This table gives calculated values of the defect formation energy and maximum shift of a host atom for 7 titanium vacancies. The calculations used PET-OMat-S as implemented in UPET.

| crystal | crystal structure | defect | defect formation energy (eV) | max. shift of a host atom (Å) |
|---|---|---|---|---|
| TiPdGe | P-62m | Ti vacancy, cell of 26 atoms | 2.03 | 0.531 |
| HfTi3Si8 | Amm2 | Ti vacancy (site 2 of 2), cell of 35 atoms | 3.10 | 0.148 |
| TiAl2 | Cmmm | Ti vacancy, cell of 35 atoms | 2.01 | 0.128 |
| Ti5Nb2N7 | C2/m | Ti vacancy (site 1 of 3), cell of 41 atoms | 2.34 | 0.125 |
| HfTi5W2C8 | C2/m | Ti vacancy (site 3 of 3), cell of 31 atoms | 7.53 | 0.102 |
| ZrHfTiN3 | P2/m | Ti vacancy (site 1 of 2), cell of 23 atoms | 3.04 | 0.100 |
| TiN | NiAs type | Ti vacancy, cell of 35 atoms | 0.94 | 0.093 |

No consistent pattern links the maximum shift of a host atom to the defect formation energy in these data. The maximum shift of a host atom ranges from 0.093 Å for the Ti vacancy in TiN to 0.531 Å for the Ti vacancy in TiPdGe.

The defects are neutral, and their energies are for atoms exchanged with the pure elements.